### Results for crystals of space group C2/m: longitudinal speed of sound, effective electron mass and minimum direct gap

The table lists the longitudinal speed of sound, effective electron mass and minimum direct gap of 12 crystals of space group C2/m, as calculated with PBEsol in the unnamed plane-wave code.

```json
[
  {"crystal": "Al2Ga2SiO8", "longitudinal speed of sound (km/s)": 8.3, "electron mass (mₑ)": 0.34, "minimum direct gap (eV)": 3.56},
  {"crystal": "Mg3Zn2O5", "longitudinal speed of sound (km/s)": 7.7, "electron mass (mₑ)": 0.29, "minimum direct gap (eV)": 3.27},
  {"crystal": "Ru3OsP8", "longitudinal speed of sound (km/s)": 7.6, "electron mass (mₑ)": 0.71, "minimum direct gap (eV)": 1.03},
  {"crystal": "Y2Sc2InN5", "longitudinal speed of sound (km/s)": 7.6, "electron mass (mₑ)": 0.35, "minimum direct gap (eV)": 1.22},
  {"crystal": "Al2Ga2SnO8", "longitudinal speed of sound (km/s)": 7.2, "electron mass (mₑ)": 0.32, "minimum direct gap (eV)": 2.91},
  {"crystal": "Ru3OsAs8", "longitudinal speed of sound (km/s)": 6.0, "electron mass (mₑ)": 0.73, "minimum direct gap (eV)": 0.67},
  {"crystal": "AlGa2Ag3O6", "longitudinal speed of sound (km/s)": 5.8, "electron mass (mₑ)": 0.38, "minimum direct gap (eV)": 1.12},
  {"crystal": "MgAs2O6", "longitudinal speed of sound (km/s)": 5.0, "electron mass (mₑ)": 0.42, "minimum direct gap (eV)": 2.74},
  {"crystal": "In2Ag3BiO6", "longitudinal speed of sound (km/s)": 4.5, "electron mass (mₑ)": 0.98, "minimum direct gap (eV)": 2.05},
  {"crystal": "NaCu7O4", "longitudinal speed of sound (km/s)": 4.3, "electron mass (mₑ)": 1.76, "minimum direct gap (eV)": 0.88},
  {"crystal": "Cs2NaCuO2", "longitudinal speed of sound (km/s)": 2.2, "electron mass (mₑ)": 0.85, "minimum direct gap (eV)": 1.06},
  {"crystal": "Tl2CuAuO2", "longitudinal speed of sound (km/s)": 1.7, "electron mass (mₑ)": 0.44, "minimum direct gap (eV)": 1.12}
]
```

Al2Ga2SiO8 shows the highest longitudinal speed of sound of the table and Tl2CuAuO2 the lowest. In general, the longitudinal speed of sound is lower where the effective electron mass is larger. An exception is seen for Ru3OsP8 and AlGa2Ag3O6: Ru3OsP8 has the larger effective electron mass of the two (0.71 mₑ against 0.38 mₑ), yet its longitudinal speed of sound is higher (7.6 km/s against 5.8 km/s). Averaged over the 3 crystals that contain copper, the longitudinal speed of sound is 2.7 km/s. The remaining crystals average 6.6 km/s.